Table of calculated densities of states near the Fermi level: crystals that contain silicon

The values in this table come from WC calculations in GPAW 26.7.0 and cover the densities of states near the Fermi level of 17 crystals that contain silicon. The crystal structures come from a prior relaxation with r2SCAN. The formula alone fixes the mean atomic mass, so this column is not a calculated result.

```
crystal            mean atomic mass (u)  DOS within 0.2 eV of the Fermi level (states/eV per atom)
ZrTiMo2Si4 (Pm)                   55.42                                                      0.727
Ni2PdPtSi4 (Pm)                   66.40                                                      0.264
CoNiSi2 (P2_1)                    43.45                                                      0.406
Ir4SiGe3 (Pm)                    126.86                                                      0.522
CoPdSi2 (P2_1)                    55.38                                                      0.431
PdIrSi2 (Pmn2_1)                  88.70                                                      0.182
Si2C (I4_1/amd)                   22.73                                                      0.203
CaSi2 (R-3m)                      32.08                                                      0.286
Rh3Si2 (P-3m1)                    72.98                                                      0.243
W2Si3Ge (Cm)                      87.43                                                      0.111
ZrNi2PtSi4 (Pm)                   64.50                                                      0.401
PdPt3Si3Ge (Pm)                  106.07                                                      0.245
Ir2Si (P6_3/mmc)                 137.51                                                      0.488
ZrNiRuSi2 (I-4m2)                 61.43                                                      0.490
HfNi2PtSi4 (Pm)                   75.41                                                      0.412
Pt4SiGe3 (Pm)                    128.29                                                      0.252
NiSi (Pmmn)                       43.39                                                      0.273
```

We find no clear link between the mean atomic mass and the density of states near the Fermi level in this set. The 3 crystals that contain zirconium have a mean density of states near the Fermi level of 0.539 states/eV per atom, the others a mean of 0.308 states/eV per atom.